This file holds band gap, density and volume per atom for 10 crystals of space group I4/mmm. The values come from r2SCAN+D3(BJ) calculations run in VASP. Mean atomic mass comes from the chemical formula, not from the calculations.

```
crystal  band gap (eV)  mean atomic mass (u)  density (g/cm³)  volume per atom (Å³)
WAs2             0.000                   111             10.2                18.136
Ba2SnO4          3.502                    65              6.7                16.308
Si2Sn            0.000                    58              5.1                18.982
Gd2CuO4          0.000                    63              8.3                12.627
Br               0.000                    80              4.7                28.485
LiF              8.222                    13              2.3                 9.558
PbF4             2.568                    57              6.6                14.295
Ba2PbO4          1.743                    78              7.4                17.615
SnF4             4.066                    39              5.1                12.772
Hf2CO2           0.000                    80              8.7                15.340
```

In most cases, the mean atomic mass is lower where the band gap is larger. This is a tendency, not a rule. Compare Ba2PbO4 and Si2Sn. Ba2PbO4 has the larger band gap, 1.743 eV against 0.000 eV. But its mean atomic mass is higher, 78 u against 58 u. 3 crystals in the table contain fluorine. Their mean band gap is 4.952 eV, against 0.749 eV for the rest.